## Calculated density of states near the Fermi level and work function for films that contain molybdenum

For 9 films that contain molybdenum I give here the density of states near the Fermi level and work function. The values come from my own calculations with r2SCAN, run in GPAW. The structures used here had been relaxed beforehand with PBE, not with the method of the calculations themselves.

| crystal | crystal structure | film | DOS within 0.2 eV of the Fermi level (states/eV per atom) | work function (eV) |
|---|---|---|---|---|
| Co2MoB4(001) | Immm | 6.2 Å | 0.580 | 5.095 |
| MoP2(010) | Cmc2_1 | 16.8 Å | 0.211 | 4.904 |
| MoB2(11-20) | R-3m | 9.1 Å | 0.410 | 4.884 |
| TaWMo2(010) | – | 9 Å, W at the surface | 0.696 | 4.623 |
| Mo3Si2Ge4(001) | – | 12 Å, Si at the surface | 0.414 | 4.517 |
| W4Mo(110) | C2/m | 12.7 Å | 0.656 | 4.437 |
| WMo(100) | Cmmm | 11.1 Å | 0.867 | 3.938 |
| VMoH(010) | Cm | 4.7 Å | 0.828 | 3.862 |
| WMo6(001) | C2/m | 15.7 Å | 0.732 | 3.795 |

A larger work function mostly goes with a lower density of states near the Fermi level in this table. The tendency does not hold for Co2MoB4(001) and MoB2(11-20): with 5.095 eV the work function of Co2MoB4(001) is larger than the 4.884 eV of MoB2(11-20), while the density of states near the Fermi level of Co2MoB4(001), 0.580 states/eV per atom, is higher than that of MoB2(11-20), 0.410 states/eV per atom. Another case that does not fit is WMo(100) compared with WMo6(001). With 3.938 eV against 3.795 eV, WMo(100) has the larger work function, and still its density of states near the Fermi level of 0.867 states/eV per atom is higher than the 0.732 states/eV per atom I obtain for WMo6(001). Taking only the 4 crystals that contain tungsten, I get a mean density of states near the Fermi level of 0.738 states/eV per atom. For the rest the mean is 0.489 states/eV per atom.